For 16 crystals of four elements I have put together the band gap, minimum optical phonon frequency and Debye temperature below. None of these numbers are measured. They come from PBEsol calculations run in the unnamed code. The mean atomic mass is fixed by the formula, so it is not something the calculations produced.

| crystal | structure | band gap (eV) | min. optical phonon at Γ (cm⁻¹) | mean atomic mass (u) | elastic Debye temperature (K) |
|---|---|---|---|---|---|
| Na2La2Si3O10 | I4/mmm | 2.8 | 85 | 33.41 | 625.2 |
| ZrTiVN3 | Imm2 | 0.0 | 106 | 38.68 | 741.2 |
| ZrCrCN | P4/mmm | 0.0 | 116 | 42.31 | 731.1 |
| Al4SbAs2P | Cm | 0.8 | 59 | 51.31 | 372.5 |
| ZrNb2CN2 | Imm2 | 0.0 | 150 | 52.84 | 690.3 |
| TiNbSi2Ge2 | F222 | 0.0 | 127 | 57.03 | 571.0 |
| Zr2Nb2CN | P4mm | 0.0 | 99 | 65.71 | 460.1 |
| Ga4SbAsP2 | Cm | 0.2 | 50 | 67.19 | 346.9 |
| Ba2LaTaO6 | C2/m | 3.6 | 65 | 69.05 | 329.6 |
| LiAlCd2Se4 | I-42m | 1.6 | 52 | 71.83 | 210.7 |
| CuGeAsSe | R3m | 0.0 | 52 | 72.52 | 268.8 |
| BaSrPCl | P4/mmm | 0.0 | 32 | 72.84 | 256.3 |
| Ga2In3As3P2 | R3m | 0.0 | 34 | 77.06 | 287.8 |
| Co2NiCuSn4 | C2/m | 0.0 | 90 | 89.37 | 315.6 |
| AlGa3In2Sb6 | P3m1 | 0.0 | 25 | 99.70 | 227.3 |
| TiTaRhRu | P4mm | 0.0 | 104 | 108.20 | 365.9 |

Of the crystals in the table, ZrTiVN3 has the highest Debye temperature (741.2 K) and LiAlCd2Se4 the lowest Debye temperature (210.7 K). There is a tendency for a higher Debye temperature to go with a higher minimum optical phonon frequency. It is a tendency, not a strict rule.

An example that does not fit is Na2La2Si3O10, whose Debye temperature of 625.2 K is higher than the 365.9 K of TiTaRhRu, while its minimum optical phonon frequency, at 85 cm⁻¹, is lower than the 104 cm⁻¹ of TiTaRhRu. Likewise, Al4SbAs2P has a higher Debye temperature than Co2NiCuSn4 (372.5 K and 315.6 K), but the minimum optical phonon frequency of Al4SbAs2P is lower than that of Co2NiCuSn4, with 59 cm⁻¹ against 90 cm⁻¹. Among the 4 crystals that contain zirconium, the Debye temperature averages 655.7 K, while the other crystals average 348.1 K. The band gaps from PBEsol usually fall below measured values.